Values of Fermi velocity and density for a set of crystals of space group P4/mmm

Here are 17 crystals of space group P4/mmm with their Fermi velocity and density, calculated with PBE using SIESTA 5.4.2. Only the mean atomic mass is not a result of the calculations, since it follows from the formula.

```
crystal  mean Fermi velocity (×10⁵ m/s)  density (g/cm³)  mean atomic mass (u)
RuW                               5.963            15.74                 142.5
Al2Ir                             8.492             7.82                  82.1
MnFePd2                           3.066             9.24                  80.9
Al2CuPt                          10.272             9.16                  78.1
Zn2CoMo                           2.540             8.63                  71.4
Al2RhRu                           5.691             7.87                  64.5
TiTaCN                            7.890            10.10                  63.7
Zn2NiCu                           6.761             8.45                  63.2
MnNi                              3.701             7.56                  56.8
Ti2NiCu                           2.270             6.47                  54.5
NbMoCN                            5.949             8.33                  53.7
Al2Mo                             4.171             4.31                  50.0
CoNiSi2                           3.918             6.50                  43.4
TiMoN2                            5.176             7.17                  43.0
TiNbCN                            7.363             6.58                  41.7
MgCuPCl                           3.839             3.55                  38.6
CuScO2                            5.028             5.40                  35.1
```

- Of all the crystals here, RuW has the highest density (15.74 g/cm³) and MgCuPCl the lowest (3.55 g/cm³).
- There is a tendency for a higher mean atomic mass to come with a higher density.
- Al2Ir and TiTaCN go the other way. The mean atomic mass is 82.1 u for Al2Ir and 63.7 u for TiTaCN, so higher for Al2Ir, but the density of Al2Ir is lower, 7.82 g/cm³ against 10.10 g/cm³.
- It may look odd that Al2Ir is less dense than TiTaCN when its atoms are heavier. They just take up more room, 17.42 Å³ per atom against 10.47 Å³, and density is mass divided by that volume.